### Band gaps for a set of crystals of space group Pc

This table holds calculated band gaps for 16 crystals of space group Pc. The method is HSE06, the program VASP 6.6.1. Before these calculations, all structures had been relaxed with PBEsol. The formula alone fixes the mean atomic mass, so it is not a result of the calculations.

<table>
<tr><th>crystal</th><th>band gap (eV)</th><th>mean atomic mass (u)</th></tr>
<tr><td>MgZnSi2N4</td><td>4.999</td><td>25.2</td></tr>
<tr><td>ScNbO4</td><td>4.090</td><td>33.6</td></tr>
<tr><td>NaLiI2O6</td><td>3.437</td><td>38.0</td></tr>
<tr><td>ZrSnO4</td><td>4.761</td><td>45.7</td></tr>
<tr><td>NaAgI2O6</td><td>3.494</td><td>48.1</td></tr>
<tr><td>ScTaO4</td><td>4.516</td><td>48.3</td></tr>
<tr><td>CaZrCu2S4</td><td>1.710</td><td>48.3</td></tr>
<tr><td>ZrSnS4</td><td>0.887</td><td>56.4</td></tr>
<tr><td>HfTiS4</td><td>1.281</td><td>59.1</td></tr>
<tr><td>Al3Ga3Sb2As2P2</td><td>0.865</td><td>62.1</td></tr>
<tr><td>TaNbN2</td><td>1.028</td><td>75.5</td></tr>
<tr><td>ZrVSe4</td><td>0.000</td><td>76.3</td></tr>
<tr><td>Li2AlGaTe4</td><td>2.592</td><td>77.6</td></tr>
<tr><td>HfVSe4</td><td>0.000</td><td>90.9</td></tr>
<tr><td>PdPtBr4</td><td>2.170</td><td>103.5</td></tr>
<tr><td>Hg2BiSbAs2</td><td>0.000</td><td>147.0</td></tr>
</table>

- Crystals with a higher mean atomic mass mostly have a smaller band gap.
- Exceptions exist. For Li2AlGaTe4, the mean atomic mass is 77.6 u and the band gap 2.592 eV, for ZrSnS4 they are 56.4 u and 0.887 eV, so the mean atomic mass of Li2AlGaTe4 is higher while its band gap is larger.
- Likewise, PdPtBr4 combines a higher mean atomic mass than Al3Ga3Sb2As2P2 (103.5 u against 62.1 u) with a larger band gap (2.170 eV against 0.865 eV).
- For ZrVSe4, mean atomic mass 76.3 u and band gap 0.000 eV, for Li2AlGaTe4, 77.6 u and 2.592 eV: close in mean atomic mass, clearly apart in band gap.
- The 5 crystals that contain oxygen have a mean band gap of 4.060 eV, the others one of 1.412 eV.

Such calculations leave open whether all of these crystals can be made. Several exist only on paper.